# Crystals of space group Cmmm: volume per atom and density

Listed below are 7 crystals of space group Cmmm together with their volume per atom and density, as calculated in VASP 6.6.1 at the PBE level. The mean atomic mass is simply read off from the formula of each crystal, not obtained from the calculations.

| crystal | volume per atom (Å³) | density (g/cm³) | mean atomic mass (u) |
|---|---|---|---|
| ZrH4 | 7.99 | 4.0 | 19.1 |
| AlH5 | 8.76 | 1.0 | 5.3 |
| AlC | 11.04 | 2.9 | 19.5 |
| BaTiO3 | 13.11 | 5.9 | 46.6 |
| GaOs4 | 16.52 | 16.7 | 166.1 |
| CaSi2N2 | 21.19 | 1.9 | 24.9 |
| In3As | 26.22 | 6.6 | 104.8 |

Of the crystals listed, GaOs4 has the highest density (16.7 g/cm³) and AlH5 the lowest (1.0 g/cm³). The density and the mean atomic mass tend to rise together: a higher density mostly goes with a higher mean atomic mass. The trend does not hold for ZrH4 and CaSi2N2. Although the density of ZrH4 is higher (4.0 g/cm³ against 1.9 g/cm³), its mean atomic mass of 19.1 u is lower than the 24.9 u of CaSi2N2. It may seem odd that CaSi2N2, with the heavier atoms, is less dense than ZrH4. The explanation is simply that its atoms take up more room (21.19 Å³ against 7.99 Å³), and density is mean atomic mass over volume per atom.